**Computed values of minimum direct gap, mean nearest-neighbour distance and formation energy for crystals of space group Pmmm that contain oxygen**

The following table gives 6 crystals of space group Pmmm that contain oxygen together with their minimum direct gap, mean nearest-neighbour distance and formation energy, as obtained from PBEsol calculations run in SIESTA. Unlike the other columns, the mean atomic mass needs no calculation of this kind, since it is fixed by the formula.

| crystal | mean atomic mass (u) | minimum direct gap (eV) | mean nearest-neighbour distance (Å) | formation energy (eV/atom) |
|---|---|---|---|---|
| Hf3SnO8 | 65.18 | 1.770 | 2.1830 | −3.1045 |
| Hf3SiO8 | 57.63 | 1.463 | 2.0678 | −3.1214 |
| Zr3GeO8 | 39.52 | 1.103 | 2.0312 | −3.0069 |
| Si3GeO8 | 23.74 | 3.483 | 1.7921 | −2.4727 |
| ZrHf3O8 | 62.89 | 3.382 | 2.1811 | −3.6441 |
| KNaTaNbO6 | 43.19 | 1.736 | 2.1453 | −2.7539 |

As a rule, though not without exceptions, the crystals whose mean atomic mass is higher also have a larger mean nearest-neighbour distance. Hf3SiO8 and KNaTaNbO6 are an example that does not fit. Although the mean atomic mass of Hf3SiO8 is higher (57.63 u, versus 43.19 u for KNaTaNbO6), its mean nearest-neighbour distance is smaller (2.0678 Å, versus 2.1453 Å). Of all the crystals in the table, Hf3SnO8 has the largest mean nearest-neighbour distance, at 2.1830 Å, and Si3GeO8 the smallest mean nearest-neighbour distance, at 1.7921 Å.